**Calculated mean nearest-neighbour distance and density of crystals that contain tungsten**

Below are calculated values for 13 crystals that contain tungsten. The table gives the mean nearest-neighbour distance and density, computed with LDA in GPAW. The formula alone gives the mean atomic mass. No calculation was needed for it.

```
crystal           mean nearest-neighbour distance (Å)  density (g/cm³)  mean atomic mass (u)
TiAlWC (P-6m2)                                 2.2511             8.71                 67.67
WS2 (Pa-3)                                     2.3862             8.41                 82.65
FeW3 (R-3m)                                    2.6433            17.64                151.84
NbWMo2S8 (P-6m2)                               2.3950             5.84                 60.43
WSiC2 (P-4m2)                                  1.9270             8.56                 58.99
WMoN2 (P-6m2)                                  2.1445            13.07                 76.95
TaRuW2 (F-43m)                                 2.7044            17.71                162.43
WAsI (P-6m2)                                   2.6517            10.46                128.55
VW (CsCl type)                                 2.6189            14.10                117.39
NbWSi4 (C2/m)                                  2.6184             7.87                 64.85
WMoTe2S2 (P-6m2)                               2.5440             8.26                 99.85
WMoGe (P3m1)                                   2.6589            12.94                117.47
W3MoS8 (P-6m2)                                 2.3829             7.34                 75.33
```

The mean nearest-neighbour distance ranges from 1.9270 Å for WSiC2 to 2.7044 Å for TaRuW2. As a tendency, the mean atomic mass is higher in crystals whose mean nearest-neighbour distance is larger. An exception to the trend: NbWMo2S8 has a larger mean nearest-neighbour distance than WMoN2 (2.3950 Å against 2.1445 Å), but a lower mean atomic mass (60.43 u against 76.95 u). VW and NbWSi4 are close in mean nearest-neighbour distance, at 2.6189 Å and 2.6184 Å. In mean atomic mass they are far apart, at 117.39 u and 64.85 u.

LDA tends to give slightly smaller volumes than measured. Densities from LDA are thus slightly too high.